### Point defects in crystals that contain silver and their calculated substitution energy and gap between filled and empty levels

Using r2SCAN in GPAW 26.7.0, we obtain the substitution energy and gap between filled and empty levels of 10 point defects in crystals that contain silver. The table below lists the results.

| crystal | crystal structure | defect | substitution energy (eV) | gap between filled and empty levels (eV) |
|---|---|---|---|---|
| GaAgSe2 | I-42d | Al-doped, cell of 40 atoms | −0.778 | 0.9 |
| LiGa2AgTe4 | I-4 | K-doped, cell of 32 atoms | −0.707 | 1.5 |
| CuAg2PSe4 | I-4 | Ge-doped, cell of 40 atoms | −0.519 | 0.0 |
| GaAgTe2 | I-42d | Al-doped, cell of 32 atoms | −0.362 | 0.8 |
| Ag3SBr | R3 | Te-doped, cell of 35 atoms | 0.119 | 0.9 |
| CuAgS | Pnma | Se-doped, cell of 24 atoms | 0.226 | 0.6 |
| CrAgSe2 | R3m | Cu-doped, cell of 28 atoms | 0.231 | 0.5 |
| Ga2CuAgSe4 | I-4 | Pd-doped, cell of 32 atoms | 0.878 | 0.1 |
| GaInCuAgSe4 | I-4 | Tl-doped, cell of 32 atoms | 1.045 | 0.1 |
| AgSbO3 | Fd-3m | Sn-doped, cell of 40 atoms | 1.054 | 0.0 |

- For the crystals that contain copper, 4 in number, the mean gap between filled and empty levels is 0.2 eV, while the remaining crystals average 0.8 eV.
- On the whole, the gap between filled and empty levels falls as the substitution energy rises, with some exceptions.
- An exception is Cu-doped CrAgSe2: its substitution energy of 0.231 eV is higher than that of Ge-doped CuAg2PSe4 (−0.519 eV), while its gap between filled and empty levels of 0.5 eV is larger than that of Ge-doped CuAg2PSe4 (0.0 eV).

All defects here carry no charge. Their energies assume exchange of atoms with the pure elements.